For 20 crystals that contain selenium we calculated the densities with PET-MAD-S 1.6+D3(BJ), using UPET. The results are collected in the table below. The column for mean atomic mass requires no calculation, since it is fixed by the formula of each crystal.

| crystal | mean atomic mass (u) | density (g/cm³) |
|---|---|---|
| BiSb3Te3Se3 (Cm) | 119.40 | 6.537 |
| MoTeSe (R3m) | 100.84 | 7.367 |
| GeSnBi4Se8 (Cm) | 118.50 | 7.068 |
| Bi2Sb2TeSe3S2 (Pm) | 109.01 | 6.458 |
| Zr3HfSe6S2 (Pm) | 82.51 | 5.532 |
| SnSeS (P-3m1) | 76.58 | 5.206 |
| Sr2SeS (P4/mmm) | 71.57 | 4.138 |
| GeSn3Se3S5 (Pm) | 68.83 | 4.931 |
| HfSiSe (P4/nmm) | 95.18 | 8.777 |
| Li3BiSe3 (R3c) | 66.67 | 5.002 |
| Bi3SbTe5Se (Pm) | 146.57 | 7.289 |
| Mg3CdTe2SeS (Pmm2) | 68.94 | 3.971 |
| Bi2Sb2Te5Se (C2/m) | 137.85 | 6.945 |
| WMoTeSeS2 (P3m1) | 91.75 | 7.556 |
| Ga4Te3Se (P3m1) | 92.58 | 5.346 |
| AlCuSeS (Cc) | 50.39 | 4.280 |
| Ga8Te3Se5 (P3m1) | 83.46 | 5.221 |
| Cd2SeS (P3m1) | 83.96 | 5.244 |
| Ga2TeSe (P-3m1) | 86.50 | 5.263 |
| MgZn2CdSe4 (Pm) | 72.92 | 4.929 |

- Of the crystals considered, HfSiSe has the highest density, at 8.777 g/cm³, whereas Mg3CdTe2SeS, at 3.971 g/cm³, has the lowest.
- Broadly speaking, the density follows the mean atomic mass: where one is higher, the other is usually higher.
- BiSb3Te3Se3 and WMoTeSeS2 depart from this pattern: with 119.40 u against 91.75 u, BiSb3Te3Se3 has the higher mean atomic mass, yet its density of 6.537 g/cm³ is lower than the 7.556 g/cm³ found for WMoTeSeS2.
- Since density is the mean atomic mass divided by the volume per atom, the larger volume per atom of BiSb3Te3Se3 (30.33 Å³, compared with 20.16 Å³ for WMoTeSeS2) accounts for its lower density, even though its atoms are heavier.
- A similar mean atomic mass does not imply a similar density: WMoTeSeS2 and Ga4Te3Se, at 91.75 u and 92.58 u, have densities of 7.556 g/cm³ and 5.346 g/cm³ respectively.

The calculations say nothing about the synthesisability of these crystals, some of which have been proposed only on paper.